Crystals that contain tantalum: basal-plane Drude plasma energy, basal-plane product of resistivity and mean free path and mean nearest-neighbour distance

The values in the following table are basal-plane Drude plasma energy, basal-plane product of resistivity and mean free path and mean nearest-neighbour distance for 17 crystals that contain tantalum, all computed with PBE in GPAW 26.7.0.

```
crystal         basal-plane Drude plasma energy (eV)  basal-plane product of resistivity and mean free path (×10⁻¹⁶ Ω m²)  mean nearest-neighbour distance (Å)
TaNbC2 (R-3m)                                   7.34                                                                 7.48                               2.2344
TaW2 (I4/mmm)                                   6.72                                                                 9.62                               2.7687
TaWN (P3m1)                                     6.63                                                                 7.15                               2.1513
TiTaB2 (R-3m)                                   6.18                                                                 9.02                               2.2769
HfTaC2 (R-3m)                                   6.10                                                                10.55                               2.2659
ZrTaC2 (R-3m)                                   5.90                                                                10.77                               2.2712
TaWC (P3m1)                                     5.41                                                                11.78                               2.1511
TaMoC2 (P-3m1)                                  5.02                                                                 8.71                               2.2328
HfTaC2 (P-3m1)                                  4.92                                                                12.65                               2.3064
TaMoSi2 (R-3m)                                  4.91                                                                 8.23                               2.5248
TaGa2 (P6/mmm)                                  4.60                                                                14.09                               2.6701
TiTaSi2 (R-3m)                                  4.47                                                                11.58                               2.5519
TaNi2 (I4/mmm)                                  4.26                                                                12.56                               2.6005
TaNbC2 (P-3m1)                                  4.25                                                                13.57                               2.2753
TiTaGe2 (R-3m)                                  4.25                                                                12.88                               2.6009
ZrTaGe2 (R-3m)                                  4.11                                                                15.24                               2.6609
TaSi2C3 (P3m1)                                  2.55                                                                24.37                               1.9506
```

- In most pairs of crystals, the one with the larger basal-plane product of resistivity and mean free path has the lower basal-plane Drude plasma energy.
- Compare HfTaC2 (R-3m) and TaMoSi2: basal-plane product of resistivity and mean free path 10.55 ×10⁻¹⁶ Ω m² and 8.23 ×10⁻¹⁶ Ω m², basal-plane Drude plasma energy 6.10 eV and 4.91 eV. Here the crystal with the larger basal-plane product of resistivity and mean free path has the higher basal-plane Drude plasma energy, against the trend.
- For the 3 entries that contain silicon, the mean basal-plane Drude plasma energy is 3.98 eV. The remaining entries give 5.41 eV.
- The basal-plane Drude plasma energy is highest for TaNbC2 (R-3m), with 7.34 eV, and lowest for TaSi2C3, with 2.55 eV.